Estimated Vickers hardness, transverse speed of sound and density of crystals of space group Imm2

Calculations with MACE-MPA-0+D3(BJ), run in MACE, supplied the estimated Vickers hardness, transverse speed of sound and density of the 6 crystals of space group Imm2 collected in the table below. One column stands apart: the mean atomic mass is read off the formula, not obtained from the calculations.

| crystal | estimated Vickers hardness (GPa) | transverse speed of sound (km/s) | mean atomic mass (u) | density (g/cm³) |
|---|---|---|---|---|
| In5Sb2As2P | 3 | 1.831 | 99.8 | 5.5 |
| GaIn4SbAs4 | 3 | 1.970 | 95.0 | 5.5 |
| In2BP3 | 4 | 2.373 | 55.6 | 4.6 |
| GaIn4As5 | 3 | 2.009 | 90.4 | 5.4 |
| Al3PN2 | 11 | 4.935 | 23.3 | 3.0 |
| Al3SbAs2 | 5 | 2.802 | 58.8 | 4.0 |

At one end of the range stands Al3PN2, whose transverse speed of sound of 4.935 km/s is the highest here. At the other end is In5Sb2As2P, with 1.831 km/s. Broadly speaking, a higher density goes hand in hand with a lower transverse speed of sound in this table.